## Table of computed density, effective electron mass, minimum direct gap and effective hole mass for crystals of three elements

Calculations with MS0 in VASP 6.6.1 provided the density, effective electron mass, minimum direct gap and effective hole mass of the 12 crystals of three elements collected in the following table.

| crystal | structure | density (g/cm³) | electron mass (mₑ) | minimum direct gap (eV) | hole mass (mₑ) |
|---|---|---|---|---|---|
| HfInAu | half-Heusler | 12.5 | 0.37 | 1.016 | 0.52 |
| TiIrAs | half-Heusler | 10.3 | 0.20 | 0.790 | 0.38 |
| TiInAu | half-Heusler | 9.7 | 0.68 | 1.044 | 0.90 |
| LuGaO3 | R-3c | 9.0 | 0.38 | 4.329 | 1.48 |
| Zn2HgS3 | R3m | 5.4 | 0.14 | 1.105 | 0.41 |
| ScGaO3 | R-3c | 5.2 | 1.42 | 4.295 | 1.24 |
| WMoSe6 | P4/n | 5.1 | 0.95 | 0.797 | 1.87 |
| In3AsP2 | Imm2 | 5.0 | 0.05 | 0.616 | 0.12 |
| Mg3Zn2O5 | R-3m | 5.0 | 0.31 | 3.396 | 1.12 |
| GeSiC2 | P3m1 | 4.7 | 0.39 | 3.771 | 0.55 |
| Si5GeSn2 | Cmm2 | 3.9 | 0.29 | 0.626 | 0.18 |
| LiScO2 | P6_3/mmc | 2.8 | 0.59 | 4.410 | 1.21 |

The table shows a tendency for the minimum direct gap to increase along with the effective hole mass, such that crystals with a larger effective hole mass mostly have a larger minimum direct gap. A counterexample is provided by WMoSe6 and GeSiC2. With an effective hole mass of 1.87 mₑ, WMoSe6 exceeds the 0.55 mₑ of GeSiC2 in this respect, yet its minimum direct gap is smaller: 0.797 eV, as opposed to 3.771 eV for GeSiC2. The minimum direct gap ranges from 0.616 eV for In3AsP2 to 4.410 eV for LiScO2. The 4 crystals that contain oxygen have a mean minimum direct gap of 4.107 eV, while the remaining crystals have a mean of 1.221 eV.